Calculations with PBE in Quantum ESPRESSO gave the substitution energy and maximum gap near the Fermi level of 13 point defects in crystals that contain yttrium, which are listed in the table.

\begin{tabular}{lrrrr}
\hline
crystal & crystal structure & defect & substitution energy (eV) & max. gap near the Fermi level (eV) \\
\hline
LaYAlGaO6 & R3 & Cd-doped, cell of 40 atoms & 7.58 & 3.7 \\
La5YO9 & R3 & P-doped, cell of 30 atoms & 7.49 & 2.5 \\
YAuO2 & P6\_3/mmc & N-doped, −1.5\% biaxial strain in the (0001) plane, cell of 32 atoms & 4.57 & 2.4 \\
LaYAl2O6 & R32 & Sr-doped, cell of 40 atoms & 3.36 & 4.5 \\
LaY2ScO6 & R3 & Zr-doped, cell of 30 atoms & 1.63 & 3.8 \\
YAgO2 & P6\_3/mmc & Hg-doped, +1.2\% biaxial strain in the (0001) plane, cell of 32 atoms & 1.04 & 1.4 \\
Y2ScInN4 & I-4m2 & Ge-doped, cell of 32 atoms & 0.87 & 0.4 \\
Y3ScO6 & R3 & La-doped, cell of 30 atoms & 0.40 & 4.5 \\
Y2TaNbO8 & C2 & La-doped, cell of 24 atoms & 0.35 & 3.7 \\
Y2O3 & Ia-3 & Sc-doped, cell of 40 atoms & 0.31 & 4.1 \\
YTaO4 & P2/c & Lu-doped, cell of 24 atoms & -0.09 & 4.2 \\
YSc2AlN4 & P2/m & Hf-doped, cell of 32 atoms & -1.23 & 0.3 \\
Y2CBrN3 & Cmmm & O-doped, cell of 28 atoms & -2.57 & 2.1 \\
\hline
\end{tabular}

- Of all entries, Cd-doped LaYAlGaO6 had the highest substitution energy, at 7.58 eV, and O-doped Y2CBrN3 the lowest, at -2.57 eV.
- In this set, the substitution energy did not follow the maximum gap near the Fermi level in any clear way.
- The mean substitution energy was 5.01 eV for the 4 crystals that contain lanthanum and 0.41 eV for the rest.

The defects were neutral, and their energies are for atoms exchanged with the pure elements.